Change in volume per atom and distance to the site's neighbours of point defects in crystals that contain titanium

In this example, 7 point defects in crystals that contain titanium are compared. Their change in volume per atom and distance to the site's neighbours were calculated with CHGNet 0.3.0, using the chgnet package.

| crystal | crystal structure | defect | change in volume (%) | mean distance to neighbours (Å) |
|---|---|---|---|---|
| TiFe2Sn | Heusler | Sb-doped, cell of 32 atoms | 0.031 | 2.6026 |
| TiSi | Pnma | 12.5% Ta | 0.343 | 2.6364 |
| TiPtSn | half-Heusler | Hf-doped, cell of 24 atoms | 1.336 | 2.7455 |
| Ti3NbAl2N2 | P3m1 | Sn-doped, cell of 32 atoms | 1.613 | 2.3864 |
| TiVO3 | R3c | 25% Pb | 5.130 | 2.5320 |
| TiMoN2 | P3m1 | 25% P | 9.202 | 2.5242 |
| TiV2MoO10 | P4mm | 10% Cl | 34.648 | 2.2243 |

For TiV2MoO10 with 10% Cl, the change in volume per atom is largest in the table, at 34.648 %. For Sb-doped TiFe2Sn, it is smallest, at 0.031 %. A larger distance to the site's neighbours mostly goes with a smaller change in volume per atom in this table, but not in every case. The trend does not hold everywhere. Compared with Sb-doped TiFe2Sn, Hf-doped TiPtSn has a larger distance to the site's neighbours (2.7455 Å against 2.6026 Å), but its change in volume per atom is larger (1.336 % against 0.031 %).